For 10 crystals of three elements, the density, formation energy and mean nearest-neighbour distance were calculated with SevenNet-l3i5, using SevenNet 0.13.0, and the results are collected in the following table.

<table>
<tr><th>crystal</th><th>density (g/cm³)</th><th>formation energy (eV/atom)</th><th>mean nearest-neighbour distance (Å)</th></tr>
<tr><td>Ho3YN4 (Pm-3m)</td><td>9.09</td><td>-1.7667</td><td>2.44</td></tr>
<tr><td>MnPtSe2 (P-3m1)</td><td>8.57</td><td>-0.1870</td><td>2.66</td></tr>
<tr><td>In6AsN5 (P31m)</td><td>6.47</td><td>0.1002</td><td>2.23</td></tr>
<tr><td>LiAu2F6 (P321)</td><td>6.40</td><td>-1.3658</td><td>2.03</td></tr>
<tr><td>AlIn3N4 (P-43m)</td><td>6.10</td><td>-0.2811</td><td>2.02</td></tr>
<tr><td>CdTiO3 (R3c)</td><td>5.88</td><td>-2.2334</td><td>1.95</td></tr>
<tr><td>SiGe3O8 (Pmm2)</td><td>5.59</td><td>-1.8372</td><td>1.85</td></tr>
<tr><td>GaIn3Sb4 (P-43m)</td><td>5.36</td><td>-0.1200</td><td>2.78</td></tr>
<tr><td>ZrNb3O8 (Cm)</td><td>4.76</td><td>-2.5868</td><td>1.99</td></tr>
<tr><td>Si4Ge3C (P3m1)</td><td>3.76</td><td>0.2567</td><td>2.22</td></tr>
</table>

Of the crystals listed, Si4Ge3C has the highest formation energy, 0.2567 eV/atom, and ZrNb3O8 the lowest, -2.5868 eV/atom. On the whole, the crystals with the higher formation energy are also those with the larger mean nearest-neighbour distance. An exception is Si4Ge3C. Its formation energy of 0.2567 eV/atom exceeds the -0.1870 eV/atom of MnPtSe2, but its mean nearest-neighbour distance, 2.22 Å, is smaller than that of MnPtSe2, 2.66 Å. Separating the 3 crystals that contain oxygen from the others gives mean formation energies of -2.2191 eV/atom and -0.4805 eV/atom, respectively.